For 13 crystals of four elements, we calculated the mean nearest-neighbour distance and minimum direct gap with rev-vdW-DF2, running CP2K. Here is what came out.

```
crystal     structure  mean nearest-neighbour distance (Å)  minimum direct gap (eV)
Cs2AlCuCl6      Fm-3m                                2.640                      0.4
Cd5PbSe3S3       P3m1                                2.625                      0.8
Al2GaInN4       P-42m                                1.958                      1.7
ZrTiPb2O6        P4mm                                2.059                      2.8
K2CuAsCl6       Fm-3m                                2.679                      1.5
ZrHfSnSe6        P3m1                                2.713                      0.9
Ge6Te2SeS3       C2/m                                2.723                      0.2
ScZn2Se3F       P-6m2                                2.525                      1.2
Zn3TeSeS         Imm2                                2.467                      0.8
YSc2In2N5        C2/m                                2.282                      1.5
Zr2HfTiO8        C222                                2.018                      2.9
GaIn3Se2S2       P3m1                                2.581                      0.2
Ba2NbInO6       Fm-3m                                2.216                      3.6
```

For the 3 crystals that contain oxygen, the minimum direct gap comes to 3.1 eV on average, against 0.9 eV for the remaining ones. On the whole, the mean nearest-neighbour distance goes down as the minimum direct gap goes up, although some crystals may not fit the trend. K2CuAsCl6 and Zn3TeSeS go against this. The minimum direct gap of K2CuAsCl6 is larger (1.5 eV versus 0.8 eV), but its mean nearest-neighbour distance, 2.679 Å, is larger than the 2.467 Å of Zn3TeSeS.

Keep in mind that these results say nothing about whether every crystal here can actually be made. Some exist only on paper.